Crystals that contain oxygen: volume per atom, formation energy and density

The table below lists the volume per atom, formation energy and density of 11 crystals that contain oxygen. All values were calculated with PBEsol+D3(BJ) in VASP.

| crystal | structure | volume per atom (Å³) | formation energy (eV/atom) | density (g/cm³) |
|---|---|---|---|---|
| CO2 | I-4m2 | 8.0 | -1.066 | 3.1 |
| SnO2 | R32 | 25.4 | -1.313 | 3.3 |
| MgIn2O4 | spinel | 12.6 | -2.024 | 6.0 |
| AlSbO3 | cubic perovskite | 10.1 | -2.084 | 6.5 |
| BeO | rock salt | 5.8 | -2.461 | 3.6 |
| SrSnO3 | Imma | 13.1 | -2.493 | 6.5 |
| SrSnO3 | Pnma | 13.1 | -2.500 | 6.5 |
| Mg3ZnSi2O8 | R-3m | 9.3 | -2.742 | 4.1 |
| BeO | wurtzite | 6.8 | -2.861 | 3.1 |
| SiO2 | I-4 | 15.5 | -2.876 | 2.1 |
| LaAlO3 | cubic perovskite | 10.5 | -3.544 | 6.8 |

The formation energy ranges from -3.544 eV/atom for LaAlO3 to -1.066 eV/atom for CO2. The formation energy does not follow the density in any evident way.